The table below lists the minimum direct gap and effective hole mass of 9 crystals that contain cadmium, calculated with PBEsol in Quantum ESPRESSO.

```json
[
  {"crystal": "MgZn4Cd3O8", "structure": "P3m1", "minimum direct gap (eV)": 0.32, "hole mass (mₑ)": 0.27},
  {"crystal": "Cd5TeSe4", "structure": "I-4m2", "minimum direct gap (eV)": 0.34, "hole mass (mₑ)": 0.11},
  {"crystal": "Cd6Te5Se", "structure": "P3m1", "minimum direct gap (eV)": 0.37, "hole mass (mₑ)": 0.14},
  {"crystal": "Cd5Se2S3", "structure": "I-4m2", "minimum direct gap (eV)": 0.68, "hole mass (mₑ)": 0.22},
  {"crystal": "ZnCd2Te3", "structure": "Cmc2_1", "minimum direct gap (eV)": 0.77, "hole mass (mₑ)": 0.18},
  {"crystal": "CaCd2P2", "structure": "P-3m1", "minimum direct gap (eV)": 0.85, "hole mass (mₑ)": 0.17},
  {"crystal": "LiInCd2Se4", "structure": "I-42m", "minimum direct gap (eV)": 1.09, "hole mass (mₑ)": 0.30},
  {"crystal": "Ga2CdS4", "structure": "I-4", "minimum direct gap (eV)": 2.16, "hole mass (mₑ)": 0.46},
  {"crystal": "Cs2CdPbBr6", "structure": "Fm-3m", "minimum direct gap (eV)": 2.50, "hole mass (mₑ)": 0.51}
]
```

In terms of effective hole mass, Cs2CdPbBr6 comes out on top with 0.51 mₑ, and Cd5TeSe4 at the bottom with 0.11 mₑ. On the whole, effective hole mass increases along with minimum direct gap: where the minimum direct gap is larger, the effective hole mass is usually larger too.

Exceptions exist, such as CaCd2P2 compared with MgZn4Cd3O8. The minimum direct gap of CaCd2P2 (0.85 eV) is larger than that of MgZn4Cd3O8 (0.32 eV), but its effective hole mass (0.17 mₑ) is smaller than 0.27 mₑ. Averaged over the 3 crystals that contain tellurium, the effective hole mass comes to 0.14 mₑ, while the other crystals give a mean of 0.32 mₑ.